The table below lists the change in volume per atom and density of states near the Fermi level of 14 point defects in crystals that contain nitrogen, all calculated with PBEsol in Quantum ESPRESSO 7.5.

```
crystal    crystal structure                      defect  change in volume (%)  DOS within 0.4 eV of the Fermi level (states/eV per atom)
Zr2N                  rutile                      25% Nb                  -4.2                                                      0.473
B3AsN2                  P3m1   S-doped, cell of 24 atoms                  -1.7                                                      0.132
Al2InPN2                P3m1   C-doped, cell of 24 atoms                  -0.1                                                      0.092
HfN              zinc blende   O-doped, cell of 32 atoms                   0.0                                                      0.343
ZrHfTiN3                Imm2                     6.67% C                   0.5                                                      0.365
WMoN2                 Pmn2_1                     12.5% O                   0.6                                                      0.453
HfNb2CN2               P-3m1                    12.5% Zr                   1.1                                                      0.335
Ca3AuN                 Pm-3m                     14.3% C                   1.5                                                      0.540
Nb2W3C2N3               P3m1   P-doped, cell of 40 atoms                   2.0                                                      0.267
HfTiN2                P4/mmm                       5% As                   3.8                                                      0.414
Hf2Mo2CN                Cmmm   S-doped, cell of 24 atoms                   3.9                                                      0.621
GaInSbN                 P3m1                      25% Sn                   4.1                                                      0.254
ZrHfN2                P4/mmm  Se-doped, cell of 32 atoms                   4.3                                                      0.308
Ga6AsN5                 P3m1                    16.7% Sn                   7.5                                                      0.201
```

We looked for a trend between the density of states near the Fermi level and the change in volume per atom here and found none worth stating. Among these crystals, C-doped Al2InPN2 has the lowest density of states near the Fermi level, 0.092 states/eV per atom, while S-doped Hf2Mo2CN has the highest density of states near the Fermi level, 0.621 states/eV per atom.